# Outward shift of the neighbours and defect formation energy of magnesium vacancies: Calculated Values

Calculated with r2SCAN in VASP, the outward shift of the neighbours and defect formation energy of 15 magnesium vacancies are collected in the table below.

```json
[
  {"crystal": "Mg4HfTiO8", "crystal structure": "P222_1", "defect": "Mg vacancy (site 2 of 3), cell of 27 atoms", "mean outward shift of neighbours (Å)": 0.16, "defect formation energy (eV)": 9.3},
  {"crystal": "Mg3Al2O6", "crystal structure": "R3m", "defect": "Mg vacancy (site 2 of 3), cell of 43 atoms", "mean outward shift of neighbours (Å)": 0.21, "defect formation energy (eV)": 8.8},
  {"crystal": "Mg2SiGeN4", "crystal structure": "I-4", "defect": "Mg vacancy (site 2 of 2), cell of 39 atoms", "mean outward shift of neighbours (Å)": 0.14, "defect formation energy (eV)": 6.8},
  {"crystal": "MgAl2S4", "crystal structure": "spinel", "defect": "Mg vacancy, cell of 27 atoms", "mean outward shift of neighbours (Å)": 0.07, "defect formation energy (eV)": 5.6},
  {"crystal": "MgCdS2", "crystal structure": "R-3m", "defect": "Mg vacancy, cell of 27 atoms", "mean outward shift of neighbours (Å)": 0.14, "defect formation energy (eV)": 5.5},
  {"crystal": "CaMg3H8", "crystal structure": "Immm", "defect": "Mg vacancy (site 1 of 2), cell of 23 atoms", "mean outward shift of neighbours (Å)": 0.40, "defect formation energy (eV)": 5.2},
  {"crystal": "Mg6TeSe3S2", "crystal structure": "P3m1", "defect": "Mg vacancy (next to 3 Se and 1 Te), cell of 47 atoms", "mean outward shift of neighbours (Å)": -0.07, "defect formation energy (eV)": 4.9},
  {"crystal": "Mg5ZnCdSe7", "crystal structure": "Imm2", "defect": "Mg vacancy (site 3 of 5), cell of 27 atoms", "mean outward shift of neighbours (Å)": 0.07, "defect formation energy (eV)": 4.7},
  {"crystal": "MgSnP2", "crystal structure": "I-42d", "defect": "Mg vacancy, cell of 31 atoms", "mean outward shift of neighbours (Å)": -0.09, "defect formation energy (eV)": 4.4},
  {"crystal": "Mg2CdHgTe4", "crystal structure": "Pm", "defect": "Mg vacancy (site 2 of 2), cell of 31 atoms", "mean outward shift of neighbours (Å)": -0.18, "defect formation energy (eV)": 4.1},
  {"crystal": "MgTe", "crystal structure": "P6_422", "defect": "Mg vacancy, cell of 23 atoms", "mean outward shift of neighbours (Å)": 0.03, "defect formation energy (eV)": 3.8},
  {"crystal": "MgSe", "crystal structure": "rock salt", "defect": "Mg vacancy, cell of 53 atoms", "mean outward shift of neighbours (Å)": 0.07, "defect formation energy (eV)": 1.9},
  {"crystal": "Mg3Sb2", "crystal structure": "P-3m1", "defect": "Mg vacancy (6-fold site), cell of 44 atoms", "mean outward shift of neighbours (Å)": 0.02, "defect formation energy (eV)": 1.3},
  {"crystal": "Mg2Ga3Ru", "crystal structure": "R-3m", "defect": "Mg vacancy, cell of 23 atoms", "mean outward shift of neighbours (Å)": -0.02, "defect formation energy (eV)": 1.3},
  {"crystal": "Mg5Au", "crystal structure": "R32", "defect": "Mg vacancy (next to 2 Au and 10 Mg), cell of 23 atoms", "mean outward shift of neighbours (Å)": -0.05, "defect formation energy (eV)": 0.8}
]
```

In most pairs, the crystal with the larger outward shift of the neighbours also has the higher defect formation energy. Compare the Mg vacancy in MgSe with the Mg vacancy in Mg6TeSe3S2: the outward shift of the neighbours is 0.07 Å against -0.07 Å, while the defect formation energy is 1.9 eV against 4.9 eV, so the Mg vacancy in MgSe has the lower defect formation energy despite the larger outward shift of the neighbours. The comparison of the Mg vacancy in Mg3Sb2 with the Mg vacancy in MgSnP2 gives one more exception. Although the Mg vacancy in Mg3Sb2 has the larger outward shift of the neighbours (0.02 Å against -0.09 Å), its defect formation energy is lower than that of the Mg vacancy in MgSnP2 (1.3 eV against 4.4 eV). The Mg vacancy in CaMg3H8 has the largest outward shift of the neighbours, 0.40 Å, while the Mg vacancy in Mg2CdHgTe4 has the smallest, -0.18 Å. Split by whether they contain tellurium, the crystals differ in mean outward shift of the neighbours: -0.07 Å for those 3, 0.09 Å for the others. Defect energies are for neutral defects and for atoms exchanged with the pure elements.